Using VASP, the maximum gap near the Fermi level and change in volume per atom of the 10 point defects in crystals that contain zirconium collected in this table were computed with r2SCAN.

```
crystal,crystal structure,defect,max. gap near the Fermi level (eV),change in volume (%)
ZrPdSn,half-Heusler,"In-doped, cell of 24 atoms",0.56,0.25
ZrSn3S8,R-3m,"Se-doped, cell of 24 atoms",0.96,0.95
ZrSe2,P2_1/c,"N-doped, cell of 24 atoms",0.97,-1.85
ZrSiC2,P3m1,"Hf-doped, cell of 32 atoms",1.08,-0.25
Zr3N4,Fd-3m,16.7% Al,1.22,-3.91
Zr3SiO8,Cmmm,"Sb-doped, cell of 24 atoms",1.36,0.28
Zr3HfO8,Pmm2,"V-doped, cell of 24 atoms",1.74,-0.89
ZrO2,P4_2/nmc,25% Ag,2.48,0.44
ZrHfGe2O8,I-4,"In-doped, cell of 24 atoms",4.62,3.95
BaSrZrGeO6,F-43m,"La-doped, cell of 40 atoms",4.74,-0.37
```

The smallest change in volume per atom is found for Zr3N4 with 16.7% Al (−3.91 %), the largest change in volume per atom for In-doped ZrHfGe2O8 (3.95 %). Comparing the change in volume per atom with the maximum gap near the Fermi level across the table reveals no systematic trend.